## Computed values of maximum atomic spin moments for crystals of three elements

The following table contains maximum atomic spin moments for 9 crystals of three elements. The values were calculated with CP2K at the LDA level. The crystal structures were relaxed beforehand with PBE+D3(BJ). No calculation is required for the mean atomic mass, which is determined by the formula.

| crystal | structure | mean atomic mass (u) | max. spin moment of an atom (μB) |
|---|---|---|---|
| MnGa2S4 | R3m | 46.1 | 4.27 |
| CrSiTe3 | R-3 | 92.6 | 3.45 |
| VOF | Pmmn | 28.6 | 2.09 |
| VSbTe4 | P-6m2 | 113.9 | 1.12 |
| TiPS3 | R-3 | 35.0 | 0.35 |
| VMo3S8 | P-6m2 | 49.6 | 0.00 |
| MoPF | P-6m2 | 48.6 | 0.00 |
| MoAsF | P-6m2 | 63.3 | 0.00 |
| MoSbF | P-6m2 | 78.9 | 0.00 |

A mean maximum atomic spin moment of 0.00 μB is found for the 4 crystals that contain molybdenum, compared with 2.26 μB for the remainder. No systematic connection is found between the mean atomic mass and the maximum atomic spin moment of the crystals listed.